### Results for crystals that contain sulfur: minimum direct gaps

I've put the minimum direct gaps of 7 crystals that contain sulfur into the table below. The figures come from rSCAN calculations run in VASP. For the geometries, I used structures that had been relaxed with r2SCAN beforehand. The mean atomic masses come straight from the chemical formulae rather than from the calculations.

```
crystal     structure  mean atomic mass (u)  minimum direct gap (eV)
CaBe6CdS8       P-42m                    29                    3.398
Zn2BeS3          P3m1                    39                    3.382
K4HfCS6          Imm2                    45                    2.367
SrAgSF         P4/nmm                    62                    1.678
TiPbS3           P4mm                    70                    0.874
ZnCd5SeS5        P31m                    72                    1.540
GaIn3Te2S2       F222                    92                    0.191
```

If you compare two crystals, the one with the larger minimum direct gap usually has the lower mean atomic mass. There are exceptions, such as ZnCd5SeS5 compared with TiPbS3. The minimum direct gap is larger for ZnCd5SeS5, at 1.540 eV rather than 0.874 eV, and yet the mean atomic mass is higher, at 72 u rather than 70 u. The minimum direct gap is largest for CaBe6CdS8, at 3.398 eV, and smallest for GaIn3Te2S2, at 0.191 eV.